**Crystals that contain bismuth: mean nearest-neighbour distance and density**

The following table gives mean nearest-neighbour distance and density for 15 crystals that contain bismuth, as calculated by VASP at the OFR2 level. The mean atomic mass listed for each crystal follows directly from its formula.

```
crystal                    mean nearest-neighbour distance (Å)  mean atomic mass (u)  density (g/cm³)
In4BiSb3 (I4mm)                                          2.993                 129.2             7.48
BiTe (P6_3/mmc)                                          3.101                 168.3             6.99
LuAl2BiO6 (P4/mmm)                                       2.002                  53.4             8.72
NiBiO3 (R-3c)                                            2.015                  63.1             9.63
Bi2SO2 (I4/mmm)                                          2.480                  96.4             9.19
In4Bi3Sb (I4mm)                                          3.030                 151.0             8.51
Bi2TeO2 (I4/mmm)                                         2.550                 115.5             9.64
NiBiO3 (cubic perovskite)                                2.042                  63.1             9.77
BiTe (zinc blende)                                       3.077                 168.3             6.23
Bi4TeSO4 (Cmmm)                                          2.517                 106.0             9.37
InBi (P4/nmm)                                            3.079                 161.9             8.99
MgSn2Bi2 (R-3m)                                          3.038                 135.9             7.75
BiTe (rock salt)                                         3.199                 168.3             8.53
NiBiO3 (Imma)                                            2.032                  63.1             9.50
In2BiSb (P4mm)                                           3.015                 140.1             8.01
```

Crystals with a higher mean atomic mass tend to have a larger mean nearest-neighbour distance. The tendency does not hold for In4Bi3Sb compared with MgSn2Bi2. Although In4Bi3Sb has the higher mean atomic mass (151.0 u, against 135.9 u for MgSn2Bi2), its mean nearest-neighbour distance of 3.030 Å is smaller than the 3.038 Å of MgSn2Bi2.